This table covers 11 crystals of space group Imm2 that contain oxygen. Their net spin moments per atom were obtained from calculations with PBEsol in VASP. The mean atomic mass is given by the composition alone and requires no calculation of the crystal. Such calculations leave open whether each of these crystals can be synthesized. Some of them have been described only theoretically.

```json
[
  {"crystal": "Al2Co3GeO8", "net moment per atom (μB)": 0.10, "mean atomic mass (u)": 31},
  {"crystal": "Mg2Cu3O5", "net moment per atom (μB)": 0.26, "mean atomic mass (u)": 32},
  {"crystal": "KYCrO3", "net moment per atom (μB)": 0.51, "mean atomic mass (u)": 38},
  {"crystal": "VMoSn2O8", "net moment per atom (μB)": 0.25, "mean atomic mass (u)": 43},
  {"crystal": "HfAl2Cu2SnO8", "net moment per atom (μB)": 0.03, "mean atomic mass (u)": 43},
  {"crystal": "ScTa2VO8", "net moment per atom (μB)": 0.17, "mean atomic mass (u)": 49},
  {"crystal": "HfTi2WO8", "net moment per atom (μB)": 0.13, "mean atomic mass (u)": 49},
  {"crystal": "BaSrRu2O6", "net moment per atom (μB)": 0.34, "mean atomic mass (u)": 52},
  {"crystal": "Ta2NbMnO8", "net moment per atom (μB)": 0.34, "mean atomic mass (u)": 53},
  {"crystal": "NbFeIr2O8", "net moment per atom (μB)": 0.06, "mean atomic mass (u)": 55},
  {"crystal": "TiFePbBiO6", "net moment per atom (μB)": 0.50, "mean atomic mass (u)": 62}
]
```

Knowing the net spin moment per atom of one of these crystals gives little indication of its mean atomic mass.